### Calculation of band gaps for crystals of space group C2/m

The table lists the band gaps of 15 crystals of space group C2/m, as calculated at the HSE06 level with the unnamed plane-wave code. The calculations were based on structures relaxed in advance with r2SCAN. The mean atomic mass was determined from the formula of each crystal, not from the calculations.

| crystal | band gap (eV) | mean atomic mass (u) |
|---|---|---|
| Y2ScAg3O6 | 3.72 | 53.5 |
| MoP2 | 0.00 | 52.6 |
| Mg2Nb2O7 | 4.98 | 31.5 |
| LaY2Cu3O6 | 3.83 | 50.3 |
| YNbO4 | 4.87 | 41.0 |
| Sr2CaMgCu4Sb4 | 0.00 | 81.7 |
| Sr2Nb2O7 | 5.60 | 43.0 |
| In4PIO4 | 0.00 | 68.1 |
| NbGaO4 | 5.12 | 37.8 |
| NbAlO4 | 5.12 | 30.6 |
| Ba2LaNbO6 | 4.58 | 60.2 |
| Zr6C5 | 0.00 | 55.2 |
| TaCo2N3 | 0.00 | 56.8 |
| Bi4PIO4 | 1.03 | 105.8 |
| Ta3NbSe8 | 0.00 | 105.6 |

Averaged over the 10 crystals that contain oxygen, the band gap is 3.89 eV. For the remaining crystals, the average is 0.00 eV. Where the band gap is larger, the mean atomic mass is mostly lower. Ba2LaNbO6 goes against this: its band gap is larger than that of MoP2 (4.58 eV against 0.00 eV), yet its mean atomic mass is higher (60.2 u against 52.6 u).